Tin-doped crystals: maximum gap near the Fermi level and distance to the site's neighbours

Here are 9 tin-doped crystals. The columns show maximum gap near the Fermi level and distance to the site's neighbours. These are calculated values. The method is GFN1-xTB, and the program is tblite 0.8.0.

```
crystal  crystal structure                                                              defect  max. gap near the Fermi level (eV)  mean distance to neighbours (Å)
SiGe           zinc blende                                          Sn-doped, cell of 32 atoms                               0.245                             2.63
Si3Ge4                 R3m                                          Sn-doped, cell of 42 atoms                               0.251                             2.64
B3AsP2                Imm2                                          Sn-doped, cell of 30 atoms                               1.533                             2.18
BAs               wurtzite  Sn-doped, −2% biaxial strain in the (0001) plane, cell of 36 atoms                               1.814                             2.19
Si5GeN8               R-3m                                          Sn-doped, cell of 28 atoms                               1.902                             2.10
C                     Ia-3                                          Sn-doped, cell of 32 atoms                               2.051                             1.94
BP                wurtzite                                          Sn-doped, cell of 36 atoms                               2.206                             2.17
BN             zinc blende                                          Sn-doped, cell of 54 atoms                               3.709                             2.01
GeC7                 P-43m                                          Sn-doped, cell of 64 atoms                               4.293                             1.92
```

The top value of the maximum gap near the Fermi level belongs to Sn-doped GeC7: 4.293 eV. The bottom value belongs to Sn-doped SiGe: 0.245 eV. A larger distance to the site's neighbours mostly goes with a smaller maximum gap near the Fermi level. The link is not strict. An exception is Sn-doped Si3Ge4 compared with Sn-doped SiGe. Its distance to the site's neighbours is larger: 2.64 Å versus 2.63 Å. Its maximum gap near the Fermi level is larger: 0.251 eV versus 0.245 eV.